## Reading a table of crystals of space group I-42d: band gaps

Consider the following 7 crystals of space group I-42d. Their band gaps were calculated using GPAW at the GLLB-SC level, and the results are given in the table. It should be borne in mind that the atomic positions and cell shapes come from a prior relaxation with r2SCAN. The mean atomic mass is simply worked out from the formula, and so stands apart from the calculated values.

<table>
<tr><th>crystal</th><th>mean atomic mass (u)</th><th>band gap (eV)</th></tr>
<tr><td>SiO2</td><td>20.03</td><td>10.34</td></tr>
<tr><td>SiSe2</td><td>62.01</td><td>4.18</td></tr>
<tr><td>GeSe2</td><td>76.86</td><td>2.80</td></tr>
<tr><td>SiTe2</td><td>94.43</td><td>2.01</td></tr>
<tr><td>LiGaTe2</td><td>82.97</td><td>2.81</td></tr>
<tr><td>AlInAs2</td><td>72.91</td><td>1.63</td></tr>
<tr><td>SiS2</td><td>30.74</td><td>5.35</td></tr>
</table>

The mean atomic mass and the band gap broadly move in opposite directions: the crystals with a higher mean atomic mass are, for the most part, those with a smaller band gap. Compare LiGaTe2 with AlInAs2. The mean atomic mass of LiGaTe2 is higher (82.97 u against 72.91 u), while its band gap is larger (2.81 eV against 1.63 eV). If we group together the 4 crystals that contain silicon, their band gaps average 5.47 eV. The other crystals average 2.41 eV.